The table below summarises the volume per atom and elastic constant C44 of 13 crystals that contain antimony. All values were obtained from SevenNet-l3i5 calculations performed in SevenNet 0.13.0.

```
crystal         structure  volume per atom (Å³)  C44 (GPa)
AlB2SbP2             P3m1                16.307      53.96
HfCrSb2             P-3m1                22.257      64.93
Al2GaSbAs2          I-4m2                26.054      32.75
SrSb2O6             P-31m                15.048      36.20
Al2SbP                R3m                25.240      25.84
TaNb3Ge4Sn2Sb2       I4mm                19.075      66.32
In6SbAs2P3          P-4m2                29.131      28.86
AlGaInSb3            P3m1                32.272      13.16
AlGa4InSb6           P3m1                31.074      13.83
AlGa3In2Sb6          P3m1                32.221      13.24
Ba6Na2BiSbO12         R-3                17.646      35.03
In2SbP               R-3m                25.050      27.87
Li3SbTe3S             R3m                34.631       6.86
```

A higher elastic constant C44 is, for the most part, accompanied by a smaller volume per atom. TaNb3Ge4Sn2Sb2 and SrSb2O6 run counter to this tendency. The elastic constant C44 of TaNb3Ge4Sn2Sb2 (66.32 GPa) exceeds that of SrSb2O6 (36.20 GPa), whereas the volume per atom of TaNb3Ge4Sn2Sb2 (19.075 Å³) is larger than that of SrSb2O6 (15.048 Å³).

Likewise, HfCrSb2 exceeds Ba6Na2BiSbO12 in elastic constant C44, with a higher value of 64.93 GPa against 35.03 GPa, whilst its volume per atom of 22.257 Å³ is larger than the 17.646 Å³ obtained for Ba6Na2BiSbO12. Values of the elastic constant C44 range from 6.86 GPa for Li3SbTe3S to 66.32 GPa for TaNb3Ge4Sn2Sb2. The mean elastic constant C44 is 19.39 GPa for the 5 crystals that contain indium and 40.24 GPa for all others.